## Results for crystals of space group R-3m: mean nearest-neighbour distance and density

Using the unnamed code at the PBEsol level, the mean nearest-neighbour distance and density were computed for 12 crystals of space group R-3m, and the table below reports them. While the other values are calculated, the mean atomic mass is simply obtained from the chemical formula.

| crystal | mean atomic mass (u) | mean nearest-neighbour distance (Å) | density (g/cm³) |
|---|---|---|---|
| In4Te3 | 120 | 3.05 | 6.77 |
| Ti2Ta2VC5 | 57 | 2.15 | 9.35 |
| V4C3O | 32 | 2.03 | 5.99 |
| ZrTi4N5 | 35 | 2.12 | 5.98 |
| Ba3P2O8 | 46 | 1.81 | 5.34 |
| Cs3KI2Br2 | 106 | 3.58 | 3.71 |
| ZrSn3Te8 | 122 | 2.92 | 6.57 |
| Ta2Mo3 | 130 | 2.72 | 13.35 |
| LiVSe2 | 54 | 2.58 | 5.03 |
| Pt4GeSe5 | 125 | 2.60 | 11.40 |
| Ni3Sn2Te2 | 96 | 2.57 | 8.52 |
| In3Au2Sn | 143 | 2.83 | 10.03 |

The two properties tend to move together: where the mean atomic mass is higher, the density is usually higher too. The comparison between Cs3KI2Br2 and V4C3O departs from this pattern, since Cs3KI2Br2 has the higher mean atomic mass, 106 u against 32 u, while its density is lower, 3.71 g/cm³ against 5.99 g/cm³.

The lower density of Cs3KI2Br2 compared with V4C3O comes from the space its atoms occupy rather than from their mass. Its volume per atom is 47.603 Å³, compared with 8.863 Å³ for V4C3O, and this outweighs the heavier atoms. Looking at the density column, Ta2Mo3 stands at the top with 13.35 g/cm³, whereas Cs3KI2Br2, at 3.71 g/cm³, has the lowest density of the table.